Refractive index and effective electron mass across crystals of space group Cmcm

The table lists the refractive index and effective electron mass of 8 crystals of space group Cmcm, calculated with PBEsol in VASP.

| crystal | long-wavelength refractive index | electron mass (mₑ) |
|---|---|---|
| Na2TeO4 | 1.677 | 0.51 |
| MgSeO4 | 1.740 | 0.49 |
| LiH2ClO | 1.662 | 0.46 |
| MgSiO3 | 1.837 | 0.38 |
| MgTeO4 | 1.900 | 0.38 |
| LiH2BrO | 1.749 | 0.37 |
| CsCu2Br3 | 1.975 | 0.30 |
| SnSbClO2 | 2.594 | 0.30 |

The refractive index and the effective electron mass mostly move in opposite directions across the table. MgTeO4 and LiH2BrO go the other way. MgTeO4 has the higher refractive index, 1.900 against 1.749, and still its effective electron mass is larger, 0.38 mₑ against 0.37 mₑ. With a refractive index of 1.740 for MgSeO4 and 1.749 for LiH2BrO, the two match closely, yet their effective electron masses differ clearly: 0.49 mₑ against 0.37 mₑ.